### Shear modulus and lattice parameter a for crystals with the fluorite structure

Calculated values of shear modulus and lattice parameter a for 10 crystals with the fluorite structure follow. Method: PBE. Program: VASP.

```
crystal  shear modulus (GPa)  a (Å)
CrH2                     101   4.11
NbH2                      82   4.56
CeO2                      71   5.46
IrSn2                     34   6.43
BaF2                      24   6.28
CaCl2                     13   6.75
BaCl2                     12   7.41
NiCu2                     10   5.49
BaBr2                      9   7.76
BaI2                       7   8.34
```

In most cases, the shear modulus is lower where the lattice parameter a is larger. IrSn2 has a larger lattice parameter a than NiCu2 (6.43 Å against 5.49 Å). Its shear modulus is nevertheless higher: 34 GPa against 10 GPa.